## Calculated distance to the site's neighbours and maximum gap near the Fermi level for point defects in crystals that contain tellurium

We calculated distance to the site's neighbours and maximum gap near the Fermi level for 8 point defects in crystals that contain tellurium with PBE+D3(BJ), using GPAW 26.7.0. The table gives the results.

```
crystal     crystal structure                                            defect  mean distance to neighbours (Å)  max. gap near the Fermi level (eV)
Mo2TeSeS2                P3m1                        Bi-doped, cell of 24 atoms                            2.843                                0.27
WMo3TeSe7                  Cm                        As-doped, cell of 24 atoms                            2.530                                0.37
WMoTe2S2                 P3m1                         P-doped, cell of 24 atoms                            2.418                                0.35
Ga8Te3Se4S               P3m1                        Zn-doped, cell of 48 atoms                            2.436                                0.34
GaInTeSe                  R3m  25% Hg, −2.4% biaxial strain in the (0001) plane                            2.662                                0.48
GaIn3TeSe3               P3m1                         I-doped, cell of 32 atoms                            2.839                                0.36
Ga2TeSe                  P3m1                        As-doped, cell of 32 atoms                            2.445                                0.22
W2TeSe3                Pmn2_1                                           8.33% I                            2.797                                0.52
```

No clear link between the maximum gap near the Fermi level and the distance to the site's neighbours appears here. Of the crystals listed, Bi-doped Mo2TeSeS2 has the largest distance to the site's neighbours (2.843 Å) and P-doped WMoTe2S2 the smallest distance to the site's neighbours (2.418 Å).